Listed below are 9 crystals that contain cadmium with their formation energy, density and bulk modulus, calculated in SevenNet 0.13.0 at the SevenNet-l3i5 level.

```
crystal              formation energy (eV/atom)  density (g/cm³)  bulk modulus (GPa)
Mg2ZnCdO4 (R3m)                           −1.90             5.62              150.20
ZnIn4CdO8 (F-43m)                         −1.48             6.52              137.18
TiCd2SnO6 (R3)                            −1.82             6.24              134.93
CdGeH2O4 (Pm)                             −1.23             5.55              113.20
CdCu2O3 (P3m1)                            −0.55             5.91              110.55
YCd4PO4 (P4/mmm)                          −1.25             6.21               93.90
CdSnP2 (P-4m2)                            −0.10             4.63               52.68
CdCS3 (R-3c)                               0.01             3.48               47.21
BaNa2CdSb2 (Pmc2_1)                       −0.64             4.66               23.19
```

Of all entries, Mg2ZnCdO4 has the highest bulk modulus (150.20 GPa) and BaNa2CdSb2 the lowest bulk modulus (23.19 GPa). Across the table, the formation energy mostly decreases as the bulk modulus increases. CdSnP2 and BaNa2CdSb2 depart from this tendency. The bulk modulus of CdSnP2 is higher (52.68 GPa against 23.19 GPa), but its formation energy is higher (−0.10 eV/atom against −0.64 eV/atom). The mean bulk modulus is 123.33 GPa among the 6 crystals that contain oxygen and 41.03 GPa among the others.